## Surface energy, work function and mean nearest-neighbour distance in films with (001) faces from calculations

Here, 16 films with (001) faces are listed with their surface energy, work function and mean nearest-neighbour distance. Each value was computed with PBE in the unnamed code.

| crystal | crystal structure | film | surface energy (J/m²) | work function (eV) | mean nearest-neighbour distance (Å) |
|---|---|---|---|---|---|
| CoIrSi2(001) | P2_1 | 18.5 Å | 1.47 | 4.6 | 2.3660 |
| PtRu2(001) | Immm | 8.3 Å | 3.14 | 4.3 | 2.6199 |
| NiPdSi2(001) | P2_1/m | 5.9 Å | 1.63 | 4.6 | 2.3243 |
| HfN(001) | rock salt | 9.1 Å | 1.50 | 2.3 | 2.1955 |
| Fe(001) | bcc | 5.7 Å | 2.59 | 4.0 | 2.4392 |
| PdTe2(001) | Pa-3 | 13.4 Å | 0.23 | 4.5 | 2.7384 |
| HfNbO4(001) | I4_1/a | 7.8 Å | 0.87 | 3.6 | 1.9673 |
| W(001) | bcc | 9.5 Å | 3.98 | 4.1 | 2.6776 |
| NaTl(001) | Fd-3m | 13.4 Å | 0.34 | 3.0 | 3.3423 |
| AlCu3(001) | Pmmn | 13.7 Å | 1.27 | 4.4 | 2.5618 |
| SrAg2Hg(001) | Cmcm | 15.1 Å | 0.62 | 3.7 | 2.9628 |
| FeSb2(001) | Pnnm | 8.3 Å | 0.96 | 4.3 | 2.5227 |
| HfNi4As2(001) | P4_2/mnm | 9.4 Å | 1.52 | 4.5 | 2.3978 |
| PtSi(001) | Pnma | 12.0 Å | 1.44 | 4.7 | 2.4196 |
| NiSi(001) | P2_13 | 4.5 Å | 0.93 | 4.7 | 2.2990 |
| WP(001) | Pnma | 9.4 Å | 2.14 | 4.8 | 2.4575 |

Among these crystals, the work function is largest for WP(001), with 4.8 eV. It is smallest for HfN(001), with 2.3 eV. Knowing the mean nearest-neighbour distance of a crystal in this table does not help much to guess its work function. The 3 crystals that contain hafnium have a mean work function of 3.5 eV. The other crystals have a mean work function of 4.3 eV.